For this exercise we calculated the elastic constant C12, Fermi velocity and elastic constant C11 of 12 crystals of two elements with vdW-DF-cx, using SIESTA 5.4.2, and collected the results in the table.

| crystal | C12 (GPa) | mean Fermi velocity (×10⁵ m/s) | C11 (GPa) |
|---|---|---|---|
| NbIr3 (Cu3Au type) | 243.2 | 6.13 | 567.7 |
| Rh2P (antifluorite) | 116.7 | 8.52 | 485.6 |
| TaRh3 (Cu3Au type) | 214.2 | 5.28 | 456.2 |
| HfIr3 (Cu3Au type) | 239.1 | 5.08 | 440.3 |
| MnCo (CsCl type) | 164.1 | 3.14 | 314.4 |
| AlCo (CsCl type) | 131.8 | 2.99 | 278.5 |
| YPt3 (Cu3Au type) | 158.2 | 4.16 | 278.1 |
| Fe3Pt (Cu3Au type) | 164.9 | 3.18 | 190.8 |
| NbS2 (CdI2 type) | 35.4 | 4.73 | 173.3 |
| PtTe2 (CdI2 type) | 60.4 | 5.91 | 153.6 |
| SnTe2 (R-3m) | 39.4 | 5.36 | 61.3 |
| GePb (zinc blende) | 30.7 | 7.97 | 55.4 |

The Fermi velocity does not follow the elastic constant C12 in any recognisable way in this set. The Fermi velocity ranges from 2.99 ×10⁵ m/s for AlCo to 8.52 ×10⁵ m/s for Rh2P.